**Calculated density of states near the Fermi level, density and volume per atom for crystals that contain carbon**

What you see in the table are the density of states near the Fermi level, density and volume per atom of 10 crystals that contain carbon, calculated with revTPSS using VASP 6.6.1. The mean atomic mass is just the formula's atomic masses averaged, so it is not an output of the calculations.

```
crystal,structure,mean atomic mass (u),DOS within 0.2 eV of the Fermi level (states/eV per atom),density (g/cm³),volume per atom (Å³)
MgCdB2C2,Pmm2,30.39,0.17,4.5,11.31
Si3Ge4C,Pm,48.35,0.16,4.3,18.73
Hf2CN,P4/mmm,95.75,0.21,13.4,11.90
Ni6Cu2C,Fm-3m,54.58,1.01,8.9,10.13
Si5C,P3m1,25.41,0.12,2.5,16.60
Ti2CS,P6_3/mmc,34.95,0.25,4.7,12.37
GePb2C,Pmn2_1,124.76,0.16,8.3,25.00
TaC,rock salt,96.48,0.31,14.5,11.04
MoC,zinc blende,53.98,0.59,7.1,12.70
Ta2VC3,P-3m1,74.81,0.39,12.0,10.37
```

If you scan the volume per atom column, the top value belongs to GePb2C with 25.00 Å³ and the bottom value to Ni6Cu2C with 10.13 Å³. If you sort by density of states near the Fermi level, the volume per atom tends to drop as you go along. It is a tendency, not a strict rule. One pair that breaks the pattern is MoC and MgCdB2C2. The density of states near the Fermi level of MoC is 0.59 states/eV per atom and that of MgCdB2C2 is 0.17 states/eV per atom, yet the volume per atom of MoC, 12.70 Å³, is larger than the 11.31 Å³ of MgCdB2C2.